Calculated heat capacity at 300 K, mean nearest-neighbour distance and Poisson's ratio of crystals of space group Im-3m

Here we look at 12 crystals of space group Im-3m. For each one, the table gives the heat capacity at 300 K, mean nearest-neighbour distance and Poisson's ratio, calculated with PBEsol using VASP.

| crystal | isobaric heat capacity at 300 K (J/(K·mol of atoms)) | mean nearest-neighbour distance (Å) | Poisson's ratio |
|---|---|---|---|
| Mg4TlAg3 | 25.2 | 2.9057 | 0.3428 |
| Sc4AgRh3 | 24.4 | 2.8003 | 0.3829 |
| Mg4AuRh3 | 23.5 | 2.6973 | 0.2961 |
| Ti4FeRe3 | 23.5 | 2.6418 | 0.3159 |
| ScAl3Ir4 | 22.9 | 2.6324 | 0.2861 |
| Al4RuOs3 | 22.9 | 2.5901 | 0.2856 |
| Al4NiOs3 | 22.9 | 2.5731 | 0.3046 |
| ZnAl3Rh4 | 22.9 | 2.5727 | 0.2735 |
| Ti4Fe3Re | 23.0 | 2.5691 | 0.2910 |
| Al4NiRh3 | 23.0 | 2.5574 | 0.3879 |
| Al4Ni3Pt | 23.4 | 2.5320 | 0.3316 |
| Al4Co3Ru | 22.1 | 2.4843 | 0.2296 |

The highest Poisson's ratio belongs to Al4NiRh3 (0.3879), and the lowest to Al4Co3Ru (0.2296). Crystals with a higher heat capacity at 300 K mostly have a higher Poisson's ratio as well. Here is one case that does not fit: the heat capacity at 300 K is 23.5 J/(K·mol of atoms) for Mg4AuRh3 and 23.0 J/(K·mol of atoms) for Al4NiRh3, while the Poisson's ratio is 0.2961 for Mg4AuRh3 and 0.3879 for Al4NiRh3, so Mg4AuRh3 has the lower Poisson's ratio of the two.